Table of shear modulus, mean nearest-neighbour distance, bulk modulus and formation energy for crystals that contain magnesium

For 7 crystals that contain magnesium I have put together the shear modulus, mean nearest-neighbour distance, bulk modulus and formation energy below. None of these numbers are measured. They come from BLYP+D3(BJ) calculations run in SIESTA.

| crystal | structure | shear modulus (GPa) | mean nearest-neighbour distance (Å) | bulk modulus (GPa) | formation energy (eV/atom) |
|---|---|---|---|---|---|
| Mg2Si | antifluorite | 54.14 | 2.70 | 64.8 | −0.22 |
| Mg3Bi2 | P-3m1 | 20.16 | 2.93 | 43.2 | −0.27 |
| Mg3Sb2 | P-3m1 | 23.54 | 2.84 | 49.1 | −0.44 |
| Mg2ZnCdTe4 | P3m1 | 12.57 | 2.73 | 42.9 | −0.59 |
| Mg3As2 | P-3m1 | 32.41 | 2.63 | 64.1 | −0.77 |
| Mg2ZnCdSe4 | P3m1 | 15.54 | 2.53 | 54.0 | −1.00 |
| Mg3TeSeS | Imm2 | 14.31 | 2.54 | 48.6 | −1.35 |

On the whole, the bulk modulus goes up with the shear modulus: where the shear modulus is higher, the bulk modulus is mostly higher too. An example that does not fit is Mg3Bi2, whose shear modulus of 20.16 GPa is higher than the 15.54 GPa of Mg2ZnCdSe4, while its bulk modulus, at 43.2 GPa, is lower than the 54.0 GPa of Mg2ZnCdSe4.